For 11 films with (110) faces, we calculated the band gap and ionisation energy with PBEsol as implemented in GPAW. The crystal structures had been relaxed beforehand with a different method, PBE.

```json
[
  {"crystal": "InAs(110)", "crystal structure": "zinc blende", "film": "19.6 Å", "band gap (eV)": 0.233, "ionisation energy (eV)": 4.85},
  {"crystal": "Si(110)", "crystal structure": "Ia-3", "film": "9.4 Å, H-capped", "band gap (eV)": 0.483, "ionisation energy (eV)": 4.49},
  {"crystal": "GaN(110)", "crystal structure": "zinc blende", "film": "9.6 Å", "band gap (eV)": 1.506, "ionisation energy (eV)": 5.85},
  {"crystal": "CdTe(110)", "crystal structure": "–", "film": "9 Å, Te at the surface", "band gap (eV)": 1.323, "ionisation energy (eV)": 5.33},
  {"crystal": "LiCdAs(110)", "crystal structure": "half-Heusler", "film": "8.9 Å", "band gap (eV)": 0.524, "ionisation energy (eV)": 4.26},
  {"crystal": "Ga5Bi2Sb3(110)", "crystal structure": "–", "film": "11 Å, Bi at the surface", "band gap (eV)": 0.290, "ionisation energy (eV)": 4.18},
  {"crystal": "MgGeP2(110)", "crystal structure": "I-42d", "film": "8.2 Å", "band gap (eV)": 0.985, "ionisation energy (eV)": 5.41},
  {"crystal": "CdSiAs2(110)", "crystal structure": "I-42d", "film": "8.5 Å", "band gap (eV)": 0.822, "ionisation energy (eV)": 5.14},
  {"crystal": "Ga3SbP2(110)", "crystal structure": "–", "film": "12 Å, Sb at the surface", "band gap (eV)": 0.193, "ionisation energy (eV)": 4.16},
  {"crystal": "GeO2(110)", "crystal structure": "rutile", "film": "9.5 Å", "band gap (eV)": 1.035, "ionisation energy (eV)": 7.60},
  {"crystal": "HfC(110)", "crystal structure": "zinc blende", "film": "3.6 Å", "band gap (eV)": 0.639, "ionisation energy (eV)": 3.82}
]
```

GaN(110) shows the largest band gap, 1.506 eV. At the other end, Ga3SbP2(110) has the smallest band gap, 0.193 eV. A higher ionisation energy generally goes with a larger band gap, although not in every case. The tendency does not hold for InAs(110) and HfC(110). Although InAs(110) has a higher ionisation energy, 4.85 eV compared with 3.82 eV, its band gap of 0.233 eV is smaller than the 0.639 eV of HfC(110).